**Comparing point defects in crystals that contain tin by substitution energy, change in volume per atom and distance to the site's neighbours**

Below you will find 8 point defects in crystals that contain tin. Their substitution energy, change in volume per atom and distance to the site's neighbours were calculated with PET-OMat-S, and UPET was the program used.

| crystal | crystal structure | defect | substitution energy (eV) | change in volume (%) | mean distance to neighbours (Å) |
|---|---|---|---|---|---|
| MgCdSn2P4 | I-4 | Ag-doped, cell of 32 atoms | 0.95 | -0.6 | 2.507 |
| Ge9Sn | R3m | In-doped, cell of 40 atoms | 0.30 | -0.2 | 2.616 |
| Cu2ZnSnSe4 | I-42m | Cl-doped, cell of 32 atoms | -0.20 | 0.5 | 2.642 |
| Ni3Sn2S2 | R-3m | Sb-doped, cell of 28 atoms | 0.50 | 0.0 | 2.782 |
| SnS2 | I4_1/amd | Ca-doped, cell of 24 atoms | -0.67 | 4.7 | 2.841 |
| Ag3Sn | Pmmn | Cd-doped, cell of 32 atoms | 0.07 | 0.9 | 3.054 |
| SnPbTeSe | R3m | I-doped, cell of 28 atoms | -0.09 | 1.3 | 3.404 |
| La3SnO3 | C2/m | Ga-doped, cell of 28 atoms | 0.84 | -0.7 | 3.856 |

Among these crystals, Ag-doped MgCdSn2P4 has the highest substitution energy (0.95 eV). The lowest value, -0.67 eV, is found for Ca-doped SnS2. As a general pattern, the change in volume per atom tends to be smaller where the substitution energy is higher. Some crystals may not follow it. Exceptions do occur, such as Ag-doped MgCdSn2P4 compared with Ga-doped La3SnO3. With 0.95 eV against 0.84 eV, Ag-doped MgCdSn2P4 has the higher substitution energy, but its change in volume per atom (-0.6 %) is larger than that of Ga-doped La3SnO3 (-0.7 %).

The defects are neutral, and their energies are for atoms exchanged with the pure elements.